For 8 crystals with the rutile structure, the lattice parameter a and formation energy were calculated with r2SCAN+D3(BJ) using the unnamed plane-wave code, and the values are given below.

```json
[
  {"crystal": "Se2C", "a (Å)": 5.62, "formation energy (eV/atom)": 0.68},
  {"crystal": "RuS2", "a (Å)": 5.32, "formation energy (eV/atom)": -0.47},
  {"crystal": "IrO2", "a (Å)": 4.48, "formation energy (eV/atom)": -0.95},
  {"crystal": "CS2", "a (Å)": 5.27, "formation energy (eV/atom)": 0.21},
  {"crystal": "TiO2", "a (Å)": 4.58, "formation energy (eV/atom)": -3.34},
  {"crystal": "RuO2", "a (Å)": 4.47, "formation energy (eV/atom)": -1.19},
  {"crystal": "SiO2", "a (Å)": 4.17, "formation energy (eV/atom)": -2.94},
  {"crystal": "RuSe2", "a (Å)": 5.61, "formation energy (eV/atom)": -0.22}
]
```

A tendency is seen for the lattice parameter a to rise with the formation energy: a higher formation energy mostly goes with a larger lattice parameter a. An exception is found in RuO2 and TiO2: the formation energy of RuO2 is higher (−1.19 eV/atom against −3.34 eV/atom), yet its lattice parameter a is smaller (4.47 Å against 4.58 Å). The lattice parameter a is seen to rise at every step of the series RuO2 4.47 Å, RuS2 5.32 Å, RuSe2 5.61 Å, in which a single element is replaced by the next one down its group.